The table holds mean nearest-neighbour distance and density for 10 crystals that contain indium. The values come from LDA calculations run in CP2K 2026.2. The mean atomic mass column follows directly from each formula.

| crystal | mean nearest-neighbour distance (Å) | mean atomic mass (u) | density (g/cm³) |
|---|---|---|---|
| InBAsP (P222_1) | 2.1851 | 58 | 5.2 |
| NaInI4 (P3m1) | 3.0532 | 108 | 5.3 |
| AlGa3InSb5 (Pm) | 2.6357 | 96 | 5.5 |
| InCuSe2 (P-4m2) | 2.4359 | 84 | 5.9 |
| ScGaIn2N4 (P3m1) | 2.0472 | 50 | 6.0 |
| ScInGe2Te5 (P3m1) | 2.8653 | 105 | 6.3 |
| GaIn3Te3S (P1) | 2.8397 | 104 | 6.7 |
| GaIn3N4 (Pc) | 2.0383 | 59 | 6.9 |
| In2SbAs (P4mm) | 2.8326 | 107 | 7.0 |
| KIn9Co2 (P6/mmm) | 2.7417 | 99 | 7.4 |

- Of all entries, NaInI4 has the largest mean nearest-neighbour distance, at 3.0532 Å, and GaIn3N4 the smallest, at 2.0383 Å.
- Crystals with a larger mean nearest-neighbour distance mostly have a higher mean atomic mass as well.
- InBAsP and GaIn3N4 do not fit. The mean nearest-neighbour distance is larger for InBAsP (2.1851 Å against 2.0383 Å), while the mean atomic mass of InBAsP is lower (58 u against 59 u).

Since LDA usually gives slightly smaller volumes than measured, its densities come out slightly high.